Crystals of space group P6_222: formation energy, maximum zone-centre phonon frequency without LO shift and lattice parameter a

The formation energy, maximum zone-centre phonon frequency without LO shift and lattice parameter a in this table were calculated for 11 crystals of space group P6_222 with MACE-MPA-0. The calculations were run in MACE.

<table>
<tr><th>crystal</th><th>formation energy (eV/atom)</th><th>max. phonon at Γ, no LO shift (cm⁻¹)</th><th>a (Å)</th></tr>
<tr><td>WPb2</td><td>1.0966</td><td>126.2</td><td>5.4622</td></tr>
<tr><td>MoPb2</td><td>0.7492</td><td>129.6</td><td>5.5428</td></tr>
<tr><td>VGa2</td><td>-0.1283</td><td>228.1</td><td>4.8552</td></tr>
<tr><td>Mg2Pd</td><td>-0.5191</td><td>265.7</td><td>5.4608</td></tr>
<tr><td>Mg2Co</td><td>0.0348</td><td>282.3</td><td>5.1307</td></tr>
<tr><td>LaAl2P</td><td>-0.4441</td><td>383.9</td><td>5.8618</td></tr>
<tr><td>LaAl2C</td><td>-0.0234</td><td>493.1</td><td>5.3575</td></tr>
<tr><td>CaTeO4</td><td>-1.8287</td><td>795.1</td><td>7.4286</td></tr>
<tr><td>CaSeO4</td><td>-1.8218</td><td>849.2</td><td>7.2898</td></tr>
<tr><td>GeO2</td><td>-1.7369</td><td>932.5</td><td>5.4149</td></tr>
<tr><td>SiO2</td><td>-2.9693</td><td>1162.0</td><td>5.0992</td></tr>
</table>

In general, the formation energy tends to be lower where the maximum zone-centre phonon frequency without LO shift is higher, though not in every case. For LaAl2C (maximum zone-centre phonon frequency without LO shift 493.1 cm⁻¹, formation energy -0.0234 eV/atom) and Mg2Pd (maximum zone-centre phonon frequency without LO shift 265.7 cm⁻¹, formation energy -0.5191 eV/atom), the tendency fails: the higher maximum zone-centre phonon frequency without LO shift belongs to LaAl2C, yet its formation energy is higher. The maximum zone-centre phonon frequency without LO shift is highest for SiO2 and lowest for WPb2, with values of 1162.0 cm⁻¹ and 126.2 cm⁻¹.